**Band gap, surface energy, electron affinity and mean nearest-neighbour distance across films with (11-20) faces**

The table lists the band gap, surface energy, electron affinity and mean nearest-neighbour distance of 7 films with (11-20) faces, calculated with PBEsol in VASP 6.6.1.

| crystal | crystal structure | film | band gap (eV) | surface energy (J/m²) | electron affinity (eV) | mean nearest-neighbour distance (Å) |
|---|---|---|---|---|---|---|
| Al2GaN3(11-20) | P3m1 | 9.4 Å | 2.2 | 2.3 | 3.50 | 1.86 |
| ScInO3(11-20) | R3m | 5.1 Å | 1.9 | 1.3 | 4.05 | 1.99 |
| Ga5SbAs4(11-20) | R3m | 4.1 Å | 1.4 | 0.5 | 3.78 | 2.42 |
| MgHgTe2(11-20) | R3m | 6.9 Å | 1.3 | 0.3 | 3.98 | 2.76 |
| Al4GaAs2P3(11-20) | R3m | 7.9 Å | 1.1 | 0.9 | 4.38 | 2.37 |
| SnPb4Te4Se(11-20) | R3m | 9.1 Å | 0.7 | 0.3 | 3.95 | 2.96 |
| Ga4InP5(11-20) | R3m | 5.9 Å | 0.4 | 0.8 | 4.98 | 2.35 |

The table shows a tendency for the mean nearest-neighbour distance to decrease as the surface energy increases. Al4GaAs2P3(11-20) and Ga4InP5(11-20) go against this tendency: Al4GaAs2P3(11-20) has the higher surface energy (0.9 J/m² against 0.8 J/m²), yet its mean nearest-neighbour distance is larger (2.37 Å against 2.35 Å). Of all entries, SnPb4Te4Se(11-20) reaches the largest mean nearest-neighbour distance (2.96 Å), while Al2GaN3(11-20) stays at the smallest (1.86 Å).